Work function and density of states near the Fermi level of films with (110) faces

Table entries give the work function and density of states near the Fermi level for 19 films with (110) faces. These values come from PBE calculations carried out in SIESTA. The crystal structures had been relaxed with PBEsol before these calculations.

| crystal | crystal structure | film | work function (eV) | DOS within 0.2 eV of the Fermi level (states/eV per atom) |
|---|---|---|---|---|
| CoRu(110) | P4/mmm | 10.8 Å | 4.56 | 1.601 |
| TiNb(110) | I4_1/amd | 9.1 Å | 3.94 | 1.545 |
| AlCo2Pt(110) | Pmmm | 4.3 Å | 4.73 | 1.332 |
| LaSe(110) | rock salt | 4.3 Å | 2.15 | 1.230 |
| Ti2ZnSi(110) | Pmmm | 4.5 Å | 4.21 | 1.152 |
| TaWMo(110) | I4mm | 6.7 Å | 4.32 | 0.974 |
| ZrNi(110) | Cmcm | 9.3 Å | 2.45 | 0.798 |
| VNiPt(110) | Pmmm | 4.3 Å | 4.71 | 0.754 |
| TiAlRu2(110) | Heusler | 17.0 Å | 4.38 | 0.746 |
| FeCo(110) | CsCl type | 4.0 Å | 4.44 | 0.738 |
| TiAg2Au(110) | P4/mmm | 9.5 Å | 4.20 | 0.686 |
| YRh(110) | CsCl type | 12.0 Å | 3.05 | 0.656 |
| MnNi(110) | CsCl type | 8.1 Å | 4.38 | 0.606 |
| AlGaNiPd(110) | P4mm | 4.2 Å | 4.62 | 0.585 |
| MnNi2Sn(110) | Heusler | 6.3 Å | 4.24 | 0.583 |
| TiSiGe(110) | F222 | 8.4 Å | 3.77 | 0.559 |
| Ta2AlGa(110) | Pmmm | 7.0 Å | 4.41 | 0.558 |
| HfTiSi4(110) | F222 | 4.2 Å | 3.36 | 0.434 |
| CuAu(110) | P4/mmm | 16.0 Å | 4.77 | 0.260 |

The work function does not follow the density of states near the Fermi level in any evident way. A mean density of states near the Fermi level of 1.224 states/eV per atom is found for the 3 crystals that contain cobalt. The rest of the table gives a mean of 0.758 states/eV per atom. The density of states near the Fermi level ranges from 0.260 states/eV per atom for CuAu(110) to 1.601 states/eV per atom for CoRu(110).